Calculations with PET-OMat-S in UPET provide the Young's modulus, bulk modulus, elastic constant C33 and density of the 14 crystals that contain zinc gathered in the table below.

```
crystal               Young's modulus (GPa)  bulk modulus (GPa)  C33 (GPa)  density (g/cm³)
LaMn4Zn8 (I4/mmm)                      82.4                  26      100.6             7.50
ZnAgAuGeTe4 (I-4)                      43.1                  43       52.2             6.33
Zn2TeSe (P3m1)                         58.5                  47       94.4             5.26
Zn3Hg3TeSe3S2 (P31m)                   51.7                  48       97.3             6.35
ZnCd3Se3S (R3m)                        49.0                  49       83.4             5.11
Zn4TeS3 (P3m1)                         73.1                  58      116.7             4.50
Zn6TeS5 (P3m1)                         75.5                  59      126.2             4.35
Y2ZnPdSn4 (P4/mmm)                     62.1                  65       95.7             7.43
Zn2Be2SeS3 (P3m1)                      98.3                  73      162.2             3.71
Zn3PtTeSe3 (P4/mmm)                    84.1                  75      152.7             7.80
ZnBe3SeS3 (R3m)                       126.1                  79      181.4             3.35
Li2MnZnO4 (P-6m2)                      97.3                 101      169.1             3.89
MnZn5O6 (P3m1)                        106.5                 123      190.6             5.20
Mg2ZnCdO4 (R-3m)                      183.5                 146      275.1             5.60
```

Comparing the elastic constant C33 with the Young's modulus, one finds that the two mostly rise together, a higher elastic constant C33 going with a higher Young's modulus in most of the table. The tendency does not hold everywhere. Compared with Zn2TeSe, Zn3Hg3TeSe3S2 has the higher elastic constant C33 (97.3 GPa against 94.4 GPa) but a Young's modulus that is lower, 51.7 GPa against 58.5 GPa. The 3 crystals that contain oxygen have a mean elastic constant C33 of 211.6 GPa, whereas the others average 114.8 GPa.